For this exercise we took 8 point defects in crystals that contain yttrium and calculated their defect formation energy, outward shift of the neighbours, maximum shift of a host atom and maximum gap near the Fermi level with PBEsol, using Quantum ESPRESSO 7.5. The results are in the table.

```
crystal    crystal structure                                              defect  defect formation energy (eV)  mean outward shift of neighbours (Å)  max. shift of a host atom (Å)  max. gap near the Fermi level (eV)
YAl2N3                Cmc2_1           N vacancy (3-fold site), cell of 35 atoms                          4.64                                  0.00                          0.081                                1.57
LaYHf2O7                Imma           O vacancy (site 3 of 4), cell of 43 atoms                          5.65                                  0.06                          0.228                                2.31
LaYAl2O6                 R32                  Al-on-Y antisite, cell of 40 atoms                          4.24                                 -0.40                          0.404                                4.22
La5YO9                  P3m1          La vacancy (site 3 of 5), cell of 44 atoms                         12.82                                  0.35                          0.909                                3.71
YScGaInN4               P2/m                 In-on-Sc antisite, cell of 32 atoms                          4.24                                  0.05                          0.131                                0.30
YScGaN3                 P3m1  N vacancy (next to 3 Sc and 3 Y), cell of 23 atoms                          4.19                                  0.05                          0.071                                0.44
YScTa2O8                  P2          Ta vacancy (site 1 of 2), cell of 23 atoms                         17.66                                  0.29                          0.860                                2.92
YAlO3                   Imma                  Al-on-Y antisite, cell of 40 atoms                          3.65                                 -0.28                          0.521                                4.31
```

Next we compared the maximum gap near the Fermi level with the maximum shift of a host atom. Crystals with a larger maximum gap near the Fermi level mostly had a larger maximum shift of a host atom as well, though not in every case. The trend breaks for the Al-on-Y antisite in LaYAl2O6 and the Ta vacancy in YScTa2O8. Although the maximum gap near the Fermi level of the Al-on-Y antisite in LaYAl2O6 is larger (4.22 eV, compared with 2.92 eV for the Ta vacancy in YScTa2O8), the maximum shift of a host atom of the Al-on-Y antisite in LaYAl2O6 is smaller (0.404 Å, compared with 0.860 Å). Among the crystals, 5 contain oxygen. Their mean maximum gap near the Fermi level was 3.49 eV, while the others had a mean maximum gap near the Fermi level of 0.77 eV. The defect energies were for neutral defects, with atoms exchanged with the pure elements.